The table lists band gaps for 16 crystals with the zinc-blende structure, calculated at the SCAN level with GPAW. Geometries come from an earlier relaxation with PBE. The mean atomic mass requires no calculation beyond the formula.

\begin{tabular}{lrr}
\hline
crystal & band gap (eV) & mean atomic mass (u) \\
\hline
NbC & 0.00 & 52.5 \\
InP & 0.76 & 72.9 \\
FeGe & 0.00 & 64.2 \\
AlSb & 1.45 & 74.4 \\
AlAs & 1.79 & 51.0 \\
CdS & 1.39 & 72.2 \\
NiGe & 0.00 & 65.7 \\
AlN & 3.92 & 20.5 \\
GaSb & 0.00 & 95.7 \\
InSb & 0.00 & 118.3 \\
GaAs & 0.45 & 72.3 \\
ZnS & 2.50 & 48.7 \\
WN & 0.00 & 98.9 \\
GaP & 1.91 & 50.3 \\
InAs & 0.00 & 94.9 \\
BP & 1.54 & 20.9 \\
\hline
\end{tabular}

Crystals with a larger band gap mostly have a lower mean atomic mass. Counter to this, the mean atomic mass of AlSb (74.4 u) is higher than that of NbC (52.5 u), although AlSb has the larger band gap (1.45 eV against 0.00 eV). A mean band gap of 2.39 eV holds for the 3 crystals that contain aluminium, compared with 0.66 eV for the others.